For 11 point defects in crystals that contain zirconium, the maximum atomic spin moment and maximum gap near the Fermi level were calculated with LAK in VASP 6.6.1 and are given below. Geometries were taken from a prior relaxation with PBE.

| crystal | crystal structure | defect | max. spin moment of an atom (μB) | max. gap near the Fermi level (eV) |
|---|---|---|---|---|
| ZrHfSi2O8 | I-4 | In-doped, cell of 24 atoms | 0.10 | 4.73 |
| ZrHf3O8 | I-42m | Li interstitial, cell of 25 atoms | 0.70 | 4.30 |
| Zr2HfTiO8 | I-42m | Nb-doped, cell of 24 atoms | 0.71 | 3.22 |
| Zr3HfO8 | Amm2 | Nb-doped, cell of 24 atoms | 0.78 | 3.21 |
| ZrO2 | I4_1/amd | Zr vacancy, cell of 29 atoms | 0.63 | 3.15 |
| ZrHfO4 | P-4m2 | N-doped, cell of 24 atoms | 0.51 | 2.80 |
| ZrP2O7 | Pa-3 | Cl-doped, cell of 40 atoms | 0.28 | 2.78 |
| ZrTiO4 | P2_1 | Bi-doped, cell of 24 atoms | 0.17 | 1.93 |
| BaZrO3 | cubic perovskite | V-doped, cell of 40 atoms | 1.03 | 1.78 |
| Zr3Ge3N8 | R3 | C-doped, cell of 28 atoms | 0.45 | 1.59 |
| Zr3GeO8 | I-42m | 16.7% V | 0.99 | 1.54 |

Maximum atomic spin moment and maximum gap near the Fermi level show no consistent trend with respect to each other here. Of the entries, 5 contain hafnium. Their mean maximum gap near the Fermi level is 3.65 eV, compared with 2.13 eV for the remainder. Of all entries, the maximum gap near the Fermi level is largest for In-doped ZrHfSi2O8, at 4.73 eV, and smallest for Zr3GeO8 with 16.7% V, at 1.54 eV.